## Density and mean nearest-neighbour distance calculated for crystals that contain sulfur

For 15 crystals that contain sulfur, the density and mean nearest-neighbour distance are given in the following table. The values were obtained from calculations with PET-OMAD-S in UPET. The mean atomic mass in the table is not a result of the calculations. It follows directly from the formula.

| crystal | structure | density (g/cm³) | mean atomic mass (u) | mean nearest-neighbour distance (Å) |
|---|---|---|---|---|
| K2Li2SeS | Imma | 2.5 | 33.85 | 2.7623 |
| GaGeSbS4 | I-4m2 | 4.6 | 56.05 | 2.5509 |
| YAg2PS4 | C2/m | 5.2 | 57.98 | 2.5628 |
| Ge3SnS4 | Pm | 4.6 | 58.10 | 2.5489 |
| PdS | P4_2/m | 6.8 | 69.24 | 2.3148 |
| Mg2Zn3Hg3S8 | P3m1 | 5.1 | 68.94 | 2.3999 |
| ZnBeS2 | P-4m2 | 3.5 | 34.63 | 2.1692 |
| Zn2Cd3Te2S3 | Cm | 5.3 | 81.94 | 2.4663 |
| ZnHg3S4 | Cm | 7.0 | 99.42 | 2.4310 |
| Li8SeS3 | Pm-3m | 2.0 | 19.22 | 2.4702 |
| Au8S | F-43m | 15.7 | 178.65 | 2.5891 |
| Mg3SeS2 | Imm2 | 2.5 | 36.00 | 2.4650 |
| SrPbS2 | P4/mmm | 5.7 | 89.73 | 2.9644 |
| LiSbS3 | R3c | 3.8 | 44.98 | 2.4885 |
| Zn2Pb2Te2SeS | P3m1 | 5.9 | 113.92 | 2.5735 |

The smallest mean nearest-neighbour distance in this set, 2.1692 Å, belongs to ZnBeS2, and the largest mean nearest-neighbour distance, 2.9644 Å, belongs to SrPbS2. The mean nearest-neighbour distance does not follow the mean atomic mass in any clear way for the crystals listed here.